**Worked example: formation energy and volume per atom of crystals that contain phosphorus**

The table below lists the formation energy and volume per atom of 8 crystals that contain phosphorus, all calculated with PBE in CP2K 2026.2. Keep in mind that some of these crystals exist only on paper, and calculations of this kind cannot tell us whether all of them can be made.

| crystal | formation energy (eV/atom) | volume per atom (Å³) |
|---|---|---|
| In2BiP (P3m1) | -0.03 | 33.07 |
| AlGa5Sb5P (Cm) | -0.20 | 28.72 |
| Al4BiSbP2 (Pmm2) | -0.27 | 25.79 |
| Al4Sb3As3P4 (R3m) | -0.19 | 24.85 |
| CsRbTi4P2C2 (I4mm) | -0.46 | 24.48 |
| Nb2AsP (Imm2) | -0.85 | 16.91 |
| Ta3Nb3As2P4 (Pmm2) | -0.87 | 16.57 |
| TaP2 (C2/m) | -0.73 | 16.03 |

Now compare formation energy with volume per atom. On the whole, the crystals with a higher formation energy are also the ones whose volume per atom is larger. An exception appears with Al4Sb3As3P4 and AlGa5Sb5P. Although Al4Sb3As3P4 has the higher formation energy (-0.19 eV/atom against -0.20 eV/atom), its volume per atom of 24.85 Å³ is smaller than the 28.72 Å³ of AlGa5Sb5P. Of all the crystals listed, In2BiP has the highest formation energy, -0.03 eV/atom, while Ta3Nb3As2P4 has the lowest, -0.87 eV/atom.